This table collects SevenNet-l3i5 results for the volume per atom and density of 9 crystals of space group I-42m that contain oxygen. I performed the calculations with SevenNet. The mean atomic mass is taken from the formula of each crystal and does not come from the computations.

| crystal | mean atomic mass (u) | volume per atom (Å³) | density (g/cm³) |
|---|---|---|---|
| SrCaSn2O6 | 46.11 | 13.4 | 5.726 |
| Cu2SiO4 | 31.31 | 11.8 | 4.393 |
| Zr3TiO8 | 37.46 | 11.5 | 5.420 |
| SrTi2PbO6 | 48.65 | 12.4 | 6.535 |
| TlAg2AsO4 | 69.88 | 16.8 | 6.902 |
| LuYAl2O6 | 41.38 | 10.1 | 6.771 |
| SrHf2PbO6 | 74.78 | 14.1 | 8.837 |
| SrZr2PbO6 | 57.33 | 14.5 | 6.560 |
| HfSn3O8 | 55.22 | 11.8 | 7.764 |

I find the highest density for SrHf2PbO6 and the lowest for Cu2SiO4, at 8.837 g/cm³ and 4.393 g/cm³ respectively. Crystals with a higher mean atomic mass tend to have a higher density as well. An exception is found for SrTi2PbO6 and LuYAl2O6: the mean atomic mass of SrTi2PbO6 is higher (48.65 u against 41.38 u), yet its density is lower (6.535 g/cm³ against 6.771 g/cm³). I find SrTi2PbO6 less dense than LuYAl2O6 despite its heavier atoms. The reason is the volume per atom, 12.4 Å³ for SrTi2PbO6 against 10.1 Å³ for LuYAl2O6, since density is the mean atomic mass divided by that volume. Along the series SrTi2PbO6 6.535 g/cm³, SrZr2PbO6 6.560 g/cm³, SrHf2PbO6 8.837 g/cm³, the density rises at every step.